**Results table: static permittivity and elastic constant C12 of crystals of three elements**

Below are 16 crystals of three elements with their static permittivity and elastic constant C12, as calculated using VASP with LDA.

| crystal | structure | static relative permittivity | C12 (GPa) |
|---|---|---|---|
| Na3ICl2 | P-6m2 | 6.77 | 19 |
| Sr2CaF6 | P-3m1 | 6.88 | 68 |
| Rb2TeCl6 | Fm-3m | 8.46 | 17 |
| MgZnSe2 | R3m | 8.65 | 44 |
| AlCuO2 | R-3m | 9.29 | 81 |
| AlAgO2 | R-3m | 10.47 | 93 |
| HfGeO4 | I-4m2 | 11.36 | 110 |
| SrCaS2 | R-3m | 11.39 | 32 |
| ScInN2 | P3m1 | 12.69 | 136 |
| AlInO3 | R3c | 12.77 | 167 |
| LiTaO2 | P6_3/mmc | 13.74 | 127 |
| ScAlO3 | R3c | 14.46 | 195 |
| Ag3AuS2 | R32 | 14.78 | 83 |
| Sc2ZnO4 | spinel | 15.85 | 135 |
| HfPtGe | half-Heusler | 19.92 | 144 |
| ScInN2 | R-3m | 40.60 | 124 |

Static permittivity ranges from 6.77 for Na3ICl2 up to 40.60 for ScInN2 (R-3m). By and large, static permittivity increases along with elastic constant C12 across these crystals. Compare AlInO3 with ScInN2 (R-3m). The elastic constant C12 of AlInO3 is higher (167 GPa against 124 GPa), yet its static permittivity (12.77) is lower than that of ScInN2 (R-3m) (40.60).